Values of Fermi velocity and density of states near the Fermi level are given for 8 crystals of space group Pmmm. They were obtained from WC calculations run in FLEUR. The geometries were taken from a prior relaxation with PBEsol. The mean atomic mass is not a calculated result. It follows from the chemical formula.

| crystal | mean Fermi velocity (×10⁵ m/s) | mean atomic mass (u) | DOS within 0.2 eV of the Fermi level (states/eV per atom) |
|---|---|---|---|
| CoNiSiGe | 4.632 | 54.6 | 0.6 |
| TiPtSi2 | 4.470 | 74.8 | 0.5 |
| MnGaNiRh | 4.289 | 71.6 | 0.4 |
| Hf2GaRh | 3.881 | 132.4 | 0.8 |
| Fe2CoPt | 2.808 | 91.4 | 1.1 |
| Fe2CoPd | 2.781 | 69.3 | 1.0 |
| TiAlCoPt | 2.681 | 82.2 | 0.9 |
| Fe2CoNi | 2.629 | 57.3 | 1.2 |

Fe2CoNi has the highest density of states near the Fermi level in the table, 1.2 states/eV per atom. The lowest is that of MnGaNiRh, 0.4 states/eV per atom. The table shows a broad inverse relation between density of states near the Fermi level and Fermi velocity: a higher density of states near the Fermi level usually accompanies a lower Fermi velocity. An exception is CoNiSiGe: its density of states near the Fermi level is higher than that of MnGaNiRh (0.6 states/eV per atom against 0.4 states/eV per atom), yet its Fermi velocity is higher (4.632 ×10⁵ m/s against 4.289 ×10⁵ m/s). Averaged over the 3 crystals that contain iron, the density of states near the Fermi level is 1.1 states/eV per atom. The average over the others is 0.6 states/eV per atom.